**Table of longitudinal speed of sound, shear modulus and Debye temperature for crystals of space group P-3m1**

For 12 crystals of space group P-3m1, we calculated the longitudinal speed of sound, shear modulus and Debye temperature with MACE-MPA-0, using MACE. The results are collected in the table below.

```
crystal,longitudinal speed of sound (km/s),shear modulus (GPa),elastic Debye temperature (K)
Y2ScN3,8.104,133.1,685
LuYAl2O6,6.973,84.8,556
LaYSc2O6,6.884,61.7,493
Ba3Hf2TiO9,6.228,96.4,490
LuGa2InO6,6.047,73.5,463
Hf5NbN6,5.900,123.8,458
AlGa3Au4O8,4.681,53.5,340
Fe5CoTe6,3.746,47.7,297
TiAl3Pt2,4.403,36.9,269
Y2PTe2Se,4.125,26.8,242
GaIn2SbAs2,3.554,20.7,205
MgScAu6,3.228,29.8,185
```

Y2ScN3 has the highest shear modulus in the table, 133.1 GPa, and GaIn2SbAs2 the lowest, 20.7 GPa. As a rule, the Debye temperature tends to be higher where the shear modulus is higher. Against the tendency, the Debye temperature of Hf5NbN6 is lower than that of LaYSc2O6 (458 K against 493 K), even though Hf5NbN6 has the higher shear modulus (123.8 GPa against 61.7 GPa).